Listed below are the mean nearest-neighbour distance and surface energy of 10 films with (110) faces, each of them calculated at the MACE-MPA-0 level with MACE 0.3.16.

| crystal | crystal structure | film | mean nearest-neighbour distance (Å) | surface energy (J/m²) |
|---|---|---|---|---|
| AlNi(110) | CsCl type | 12.2 Å | 2.4727 | 1.57 |
| BaSrO2(110) | P4/mmm | 10.7 Å | 2.5657 | 0.33 |
| TiCrN2(110) | P4/mmm | 4.2 Å | 2.0364 | 1.17 |
| CdO(110) | zinc blende | 7.3 Å | 2.1652 | 0.71 |
| VMnB8(110) | P2/m | 9.8 Å | 1.7888 | 2.21 |
| NiSi2(110) | fluorite | 7.6 Å | 2.3247 | 1.16 |
| RuO2(110) | I4_1/amd | 6.7 Å | 1.9088 | 1.27 |
| AlN(110) | zinc blende | 12.4 Å | 1.8748 | 2.18 |
| NaTl(110) | CsCl type | 8.1 Å | 3.2991 | 0.29 |
| ZnO(110) | zinc blende | 6.4 Å | 1.9357 | 0.93 |

The surface energy and the mean nearest-neighbour distance tend to run in opposite directions here: a higher surface energy usually goes together with a smaller mean nearest-neighbour distance. AlNi(110) runs against this tendency: its surface energy of 1.57 J/m² is higher than that of ZnO(110) (0.93 J/m²), yet its mean nearest-neighbour distance, 2.4727 Å, is larger than the 1.9357 Å found for ZnO(110). The mean surface energy is 0.81 J/m² among the 4 crystals that contain oxygen and 1.43 J/m² among those that do not.